Calculated density of states near the Fermi level and change in volume per atom are given for 8 point defects in crystals that contain silicon. The calculations used PBEsol and were run in Quantum ESPRESSO.

```
crystal,crystal structure,defect,DOS within 0.4 eV of the Fermi level (states/eV per atom),change in volume (%)
ZrVCoSi2,I-4m2,25% Ge,0.85,1.5
HfCo2Si2,I4/mmm,25% Fe,0.59,0.5
Ni4Pt3SiGe3,P3m1,16.7% Sb,0.45,3.3
V5SiB2,I4/mcm,12.5% C,0.41,-0.8
Ni2RuSi6,P-3m1,25% Fe,0.37,-0.7
ZrTiSi2,Pmc2_1,12.5% Hf,0.37,-0.2
WSi2,I4/mmm,25% Ga,0.29,2.9
Si3Ge2C,P3m1,"Sn-doped, cell of 24 atoms",0.17,2.4
```

The change in volume per atom ranges from -0.8 % for V5SiB2 with 12.5% C to 3.3 % for Ni4Pt3SiGe3 with 16.7% Sb. Within this set, the density of states near the Fermi level does not follow the change in volume per atom in any evident way.